The table lists minimum direct gaps for 8 crystals of three elements, calculated with HSE06 in Quantum ESPRESSO. All structures were relaxed with PBEsol before these calculations. Atomic masses were taken from the formulas. They are not calculation output.

| crystal | mean atomic mass (u) | minimum direct gap (eV) |
|---|---|---|
| NaClO3 (P2_1/m) | 21.3 | 6.9 |
| LiNbO3 (Amm2) | 29.6 | 4.8 |
| NaNbO3 (Amm2) | 32.8 | 4.4 |
| KNbO3 (Amm2) | 36.0 | 4.2 |
| LiNbCl6 (R-3) | 39.1 | 3.3 |
| RbNbO3 (Amm2) | 45.3 | 4.3 |
| NaTaO3 (Cmcm) | 50.4 | 3.9 |
| Hf2SN2 (P6_3/mmc) | 83.4 | 2.9 |

Minimum direct gap ranges from 2.9 eV for Hf2SN2 to 6.9 eV for NaClO3. Mean atomic mass and minimum direct gap tend to move in opposite directions: where mean atomic mass is higher, minimum direct gap is usually smaller. Compare RbNbO3 and KNbO3: mean atomic mass is 45.3 u and 36.0 u, minimum direct gap is 4.3 eV and 4.2 eV. So RbNbO3 has the higher mean atomic mass but the larger minimum direct gap. Mean minimum direct gap: 5.1 eV for the 3 crystals that contain sodium, 3.9 eV for the rest.